Calculated elastic constant C13, mean nearest-neighbour distance and elastic constant C11 of crystals of space group P4/mmm that contain tungsten

Listed here are 12 crystals of space group P4/mmm that contain tungsten together with their elastic constant C13, mean nearest-neighbour distance and elastic constant C11, each value having been calculated at the PET-OMat-S level in UPET.

| crystal | C13 (GPa) | mean nearest-neighbour distance (Å) | C11 (GPa) |
|---|---|---|---|
| Ru3WSi2 | 186.0 | 2.5426 | 483.89 |
| Ru2WMo | 230.5 | 2.7471 | 463.64 |
| TiRh2W | 164.6 | 2.7343 | 415.73 |
| TiRu2W | 192.2 | 2.6511 | 413.75 |
| Ti2Ru3W | 171.5 | 2.6520 | 401.26 |
| Co6WMo | 190.4 | 2.5333 | 360.48 |
| NbCo6W | 168.8 | 2.5324 | 333.28 |
| MnW | 227.0 | 2.5981 | 251.48 |
| Al5PtW2 | 82.2 | 2.7270 | 238.44 |
| Al5RhW2 | 98.1 | 2.7038 | 226.79 |
| Nb3W | 162.6 | 2.8405 | 223.93 |
| ZrWSe4 | 48.2 | 2.7577 | 99.14 |

As a rule, those crystals whose elastic constant C11 is higher also have an elastic constant C13 that is higher. Not every pair follows the trend. TiRh2W, whose elastic constant C11 is higher than that of MnW (415.73 GPa versus 251.48 GPa), has an elastic constant C13 of 164.6 GPa, which is lower than the 227.0 GPa found for MnW. A mean elastic constant C11 of 440.63 GPa is found for the 4 entries that contain ruthenium, against 268.66 GPa for the rest of the table.